### Volume per atom and Poisson's ratio of crystals of space group Immm

Calculations with SevenNet-l3i5, performed in SevenNet, provide the volume per atom and Poisson's ratio of the 14 crystals of space group Immm gathered in the following table. Unlike the other columns, the mean atomic mass is fixed by the formula and needs no calculation.

```
crystal     volume per atom (Å³)  mean atomic mass (u)  Poisson's ratio
YCr2B6                     9.203                    29            0.261
Sc4InN5                   11.833                    36            0.248
HfTiV2O8                  10.982                    38            0.322
Co3Ni2Si10                12.947                    38            0.408
Ti2NbWO8                  11.604                    42            0.338
Nb2CrCN2                  10.391                    46            0.318
Mo3PbO8                   13.105                    52            0.287
Hf2SiSnO8                 11.462                    53            0.293
La2ScS3                   22.737                    70            0.333
MoPb3O8                   14.729                    70            0.329
Hf3V2N5                   10.736                    71            0.346
Hf2TiC3                   11.830                    73            0.202
Al3GaTe3Se                24.062                    77            0.220
Co2Ir                     12.049                   103            0.276
```

Among these crystals, Co3Ni2Si10 has the highest Poisson's ratio, at 0.408, while Hf2TiC3 has the lowest, at 0.202. Knowing the Poisson's ratio of a crystal in this set says little about its mean atomic mass.